The table below lists the distance to the site's neighbours and maximum atomic spin moment of 9 point defects in crystals that contain cadmium, as calculated with PBEsol in VASP.

```
crystal       crystal structure                                              defect  mean distance to neighbours (Å)  max. spin moment of an atom (μB)
In2CdO4                  spinel                           N-doped, cell of 28 atoms                             2.19                             0.412
Mg4CdO5                   I-4m2                                               10% N                             2.05                             0.510
ZnCdO2                       Cm                                              25% Cu                             1.99                             0.552
ZnCdCu4Sn2S8              P-42m                           V-doped, cell of 32 atoms                             2.24                             1.071
NaCdO2                     R-3m                                              25% Mn                             1.92                             2.265
Mn2CdSi                  P4/mmm                                            12.5% In                             2.68                             2.358
MgCdTe2                     R3m  14.3% V, +0.75% biaxial strain in the (0001) plane                             2.71                             2.459
CdSiP2                    I-42d                          Fe-doped, cell of 40 atoms                             2.32                             2.925
ScCd3                  P6_3/mmc                          Mn-doped, cell of 24 atoms                             3.01                             3.699
```

A larger distance to the site's neighbours is generally accompanied by a larger maximum atomic spin moment in this table. The tendency does not hold in every case. Compare N-doped In2CdO4 and NaCdO2 with 25% Mn: the former has the larger distance to the site's neighbours (2.19 Å against 1.92 Å), but its maximum atomic spin moment is smaller (0.412 μB against 2.265 μB). Averaged over the 4 crystals that contain oxygen, the maximum atomic spin moment is 0.935 μB. For the remaining crystals the mean is 2.502 μB.